The table below lists the calculated volume per atom, band gap and effective electron mass of 14 crystals that contain caesium. All values were obtained with r2SCAN in GPAW 26.7.0.

\begin{tabular}{lrrr}
\hline
crystal & volume per atom (Å³) & band gap (eV) & electron mass (mₑ) \\
\hline
Cs2BrCl (R-3m) & 45.7 & 5.07 & 0.402 \\
CsAuSe (Cmcm) & 36.9 & 2.08 & 0.374 \\
Cs2SnPbBrCl5 (I4mm) & 36.2 & 1.51 & 0.264 \\
Cs2SnBr5Cl (I4mm) & 36.0 & 1.91 & 0.443 \\
CsTlCl3 (Fm-3m) & 34.7 & 1.23 & 0.311 \\
CsMgF3 (cubic perovskite) & 14.8 & 7.97 & 0.443 \\
CsPbI3 (cubic perovskite) & 51.2 & 1.68 & 0.179 \\
Cs3Br2F (P-6m2) & 40.7 & 4.75 & 0.434 \\
Cs2PdF6 (Fm-3m) & 20.3 & 2.76 & 3.279 \\
Cs3IBr2 (P-6m2) & 52.0 & 4.27 & 0.396 \\
CsTlBr3 (Fm-3m) & 39.9 & 0.58 & 0.231 \\
CsAu3S2 (P-3m1) & 30.1 & 2.38 & 0.387 \\
CsRbNaYCl6 (F-43m) & 30.4 & 5.65 & 1.511 \\
CsRbPtI6 (F-43m) & 42.1 & 0.64 & 0.383 \\
\hline
\end{tabular}

When the crystals are compared pairwise, the one with the larger band gap mostly has the larger effective electron mass too. An exception is found in Cs3IBr2 and Cs2SnBr5Cl. The band gap is 4.27 eV for Cs3IBr2 and 1.91 eV for Cs2SnBr5Cl, so Cs3IBr2 has the larger band gap, while its effective electron mass, 0.396 mₑ, is smaller than that of Cs2SnBr5Cl, 0.443 mₑ. The mean effective electron mass is 0.444 mₑ for the crystals outside the group of 3 that contain fluorine, and 1.385 mₑ within that group.